Net spin moment per atom and volume per atom of crystals that contain iridium

Below you'll find the net spin moment per atom and volume per atom of 11 crystals that contain iridium. Everything was calculated in VASP at the PBE+U level. The mean atomic mass follows directly from the chemical formula, so no calculation was needed for it.

```
crystal              net moment per atom (μB)  mean atomic mass (u)  volume per atom (Å³)
Li3NiIrO5 (P-1)                           0.0                 35.17                   9.3
MnFeIr2O6 (C2/m)                          0.0                 59.12                  12.1
Sr2VIrO6 (C2/m)                           0.0                 51.44                  12.2
Sr3NiIrO6 (R-3c)                          0.2                 55.43                  13.9
Eu2Y6Ir5C12 (C2/m)                        0.6                 77.70                  15.6
GdIr2Si (Pnma)                            1.8                142.44                  17.2
GdIr2P2 (P3_221)                          1.5                120.73                  18.3
Gd3Au2Ir7 (R-3m)                          1.7                184.27                  18.6
Eu2Zn3Ir (P6_3/mmc)                       2.4                115.38                  20.8
EuIr2As2 (P3_221)                         1.4                137.25                  21.0
GdIrSn (Pnma)                             2.4                156.06                  22.0
```

Roughly speaking, crystals with a larger volume per atom tend to have a larger net spin moment per atom too. It doesn't hold for EuIr2As2 compared with GdIr2Si. Its volume per atom is larger (21.0 Å³ against 17.2 Å³), yet its net spin moment per atom, at 1.4 μB, is smaller than that of GdIr2Si, at 1.8 μB. The volume per atom of Eu2Zn3Ir is 20.8 Å³, that of EuIr2As2 is 21.0 Å³, so hardly any difference. Their net spin moment per atom, though, is 2.4 μB versus 1.4 μB. Of the crystals listed, 4 contain oxygen. Their volume per atom averages 11.9 Å³, against 19.1 Å³ for the remaining ones. The largest volume per atom in the table belongs to GdIrSn, at 22.0 Å³, and the smallest to Li3NiIrO5, at 9.3 Å³.